**Properties of crystals of space group C222: shear modulus and density**

The table lists the shear modulus and density of 9 crystals of space group C222, as calculated with MACE-MPA-0 in MACE 0.3.16.

\begin{tabular}{lrr}
\hline
crystal & shear modulus (GPa) & density (g/cm³) \\
\hline
ZrV2Si6 & 117.98 & 4.801 \\
CoCuSn8 & 17.41 & 7.580 \\
CoAuSn8 & 17.54 & 8.256 \\
Zr3TiO8 & 38.74 & 4.383 \\
Zn5Te2SeS2 & 22.19 & 4.909 \\
Al8NiAgIr2 & 44.09 & 6.742 \\
GaInSb2 & 16.86 & 6.811 \\
CoAgSn8 & 15.21 & 7.610 \\
Al8Cu2AgPt & 32.93 & 5.585 \\
\hline
\end{tabular}

The highest shear modulus in the table is found for ZrV2Si6 (117.98 GPa), the lowest for CoAgSn8 (15.21 GPa). Where the shear modulus is higher, the density is usually lower. One exception is given by CoAuSn8 and GaInSb2, with values of shear modulus of 17.54 GPa and 16.86 GPa and values of density of 8.256 g/cm³ and 6.811 g/cm³. Here the crystal with the higher shear modulus, CoAuSn8, has the higher density. No monotonic trend in shear modulus is found down the group in the series CoCuSn8 17.41 GPa, CoAgSn8 15.21 GPa, CoAuSn8 17.54 GPa, in which only one element is varied. A mean shear modulus of 16.72 GPa is found for the 3 crystals that contain tin. For the others, the mean is 45.47 GPa.